### Elastic constant C12, volume per atom and elastic constant C33 of crystals of space group P3m1

For 15 crystals of space group P3m1, elastic constant C12, volume per atom and elastic constant C33 were calculated with PBE in SIESTA and are tabulated below. The mean atomic mass requires no calculation beyond the formula.

| crystal | C12 (GPa) | volume per atom (Å³) | C33 (GPa) | mean atomic mass (u) |
|---|---|---|---|---|
| ZnSiN2 | 96.6 | 10.79 | 370 | 30.4 |
| MgZnNF | 79.8 | 14.32 | 93 | 30.7 |
| MgGeN2 | 85.9 | 12.61 | 256 | 31.2 |
| AlGaPN | 70.7 | 16.15 | 234 | 35.4 |
| Si3Ge | 43.2 | 21.47 | 187 | 39.2 |
| GaAlP2 | 48.2 | 21.12 | 169 | 39.7 |
| CdGeN2 | 84.0 | 14.28 | 267 | 53.3 |
| Al3SbAs2 | 35.9 | 25.91 | 124 | 58.8 |
| GaAlAs2 | 42.6 | 24.07 | 140 | 61.6 |
| VWCO | 161.7 | 11.73 | 504 | 65.7 |
| NbWCO | 162.6 | 12.91 | 525 | 76.2 |
| WMoCO | 150.3 | 12.33 | 580 | 77.0 |
| GaAlSb2 | 29.4 | 30.51 | 101 | 85.1 |
| ZnHgSe2 | 40.9 | 27.89 | 88 | 106.0 |
| ZnPbTeSe | 27.5 | 33.17 | 49 | 119.8 |

NbWCO has the highest elastic constant C12 (162.6 GPa), ZnPbTeSe the lowest (27.5 GPa). Elastic constant C12 and volume per atom tend to move in opposite directions across the table. An exception is NbWCO: its elastic constant C12 is higher than that of ZnSiN2 (162.6 GPa against 96.6 GPa), yet its volume per atom is larger (12.91 Å³ against 10.79 Å³). The elastic constant C12 drops monotonically down the group (GaAlP2 48.2 GPa, GaAlAs2 42.6 GPa, GaAlSb2 29.4 GPa). A mean elastic constant C12 of 158.2 GPa holds for the 3 crystals that contain carbon, compared with 57.1 GPa for the others.